Below are 15 films with (100) faces. For each one the table gives the surface energy and mean nearest-neighbour distance, as calculated with EAM in LAMMPS 22 Jul 2025.

```
crystal,crystal structure,film,surface energy (J/m²),mean nearest-neighbour distance (Å)
FeNi(100),C2/m,16.4 Å,1.546,2.4954
TaW(100),C2/m,11.2 Å,2.663,2.7602
Fe2Co5(100),C2/m,8.1 Å,1.982,2.4920
Fe3Ni2(100),C2/m,11.6 Å,1.943,2.3960
FeCo2Ni(100),I-4m2,7.0 Å,1.912,2.4842
FeCo(100),Cmmm,4.2 Å,2.009,2.4310
CoNiCu(100),C2/m,18.3 Å,1.915,2.4977
TiMo5(100),P2/m,8.3 Å,2.589,2.6646
AlCu(100),C2/m,11.0 Å,1.610,2.4817
TiAg(100),P4/nmm,10.2 Å,1.299,2.8515
Au3Pd(100),C2/m,9.4 Å,1.050,2.7737
TaWMo(100),Fmm2,4.8 Å,2.617,2.7216
WMo5(100),C2/m,7.7 Å,2.545,2.6650
Pd3Pt2(100),C2/m,12.1 Å,1.987,2.6822
TiCu(100),Pnma,5.2 Å,1.632,2.6713
```

For these crystals, mean nearest-neighbour distance and surface energy do not follow each other in any clear way.